The table below lists the bulk modulus and transverse speed of sound of 8 crystals of two elements. All values were calculated with PBEsol in CP2K 2026.2.

<table>
<tr><th>crystal</th><th>structure</th><th>bulk modulus (GPa)</th><th>transverse speed of sound (km/s)</th></tr>
<tr><td>Al3Cu</td><td>C2/m</td><td>96</td><td>3.1</td></tr>
<tr><td>Al3Cu</td><td>P4/mmm</td><td>95</td><td>3.5</td></tr>
<tr><td>IrBi3</td><td>Im-3</td><td>80</td><td>1.9</td></tr>
<tr><td>AuPt</td><td>WC type</td><td>231</td><td>1.7</td></tr>
<tr><td>AlN</td><td>P6_3/mmc</td><td>203</td><td>5.9</td></tr>
<tr><td>WMo</td><td>Cmmm</td><td>303</td><td>3.1</td></tr>
<tr><td>Au2Bi</td><td>cubic Laves</td><td>124</td><td>1.3</td></tr>
<tr><td>RuO2</td><td>Pa-3</td><td>311</td><td>4.5</td></tr>
</table>

The transverse speed of sound does not follow the bulk modulus in any clear way for these crystals. On average, the transverse speed of sound is 4.2 km/s for the 3 crystals that contain aluminium and 2.5 km/s for the remaining ones.